### Layer spacing and band gap of sheets that contain sulfur

The table below lists the layer spacing and band gap of 12 sheets that contain sulfur, which I calculated with HSE06+D3 in VASP.

| crystal | form | layer spacing (Å) | band gap (eV) |
|---|---|---|---|
| ZrHf4S10 | 2 layers | 6.04 | 2.0 |
| SiS2 | turned 180°, S over a deeper S | 6.04 | 2.3 |
| SbS2 | 2 layers | 5.22 | 2.0 |
| InS | 3 layers | 8.35 | 2.1 |
| SnS2 | 3 layers | 6.14 | 2.4 |
| V2Pd3S8 | 2 layers | 6.89 | 2.4 |
| Mo2SeS3 | 3 layers | 6.35 | 1.3 |
| PdPt3S8 | 2 layers | 5.58 | 1.5 |
| As2Te2S | 2 layers | 9.67 | 1.2 |
| SiS | 2 layers | 7.08 | 1.0 |
| ZrS3 | 2 layers | 9.14 | 2.0 |
| Mo4Se7S | 2 layers | 6.55 | 1.8 |

The layer spacing did not follow the band gap in any clear way here.